Below are 7 films with (110) faces. For each, ionisation energy, mean nearest-neighbour distance and minimum direct gap were computed with PBE+D3 in SIESTA 5.4.2.

```
crystal,crystal structure,film,ionisation energy (eV),mean nearest-neighbour distance (Å),minimum direct gap (eV)
Zn5Se3O2(110),–,"10 Å, O at the surface",5.01,2.198,0.55
CdO(110),zinc blende,7.2 Å,5.69,2.165,0.76
InSb(110),zinc blende,4.7 Å,4.64,2.838,1.38
ZnSe(110),zinc blende,15.9 Å,5.85,2.456,1.75
CdS(110),zinc blende,10.3 Å,5.84,2.517,1.75
Zn5Se3S2(110),–,"10 Å, S at the surface",5.72,2.381,1.95
AlN(110),zinc blende,4.6 Å,5.23,1.837,2.05
```

No clear link between minimum direct gap and mean nearest-neighbour distance appears here. No crystal in the table exceeds InSb(110) in mean nearest-neighbour distance, at 2.838 Å. None falls below AlN(110), at 1.837 Å.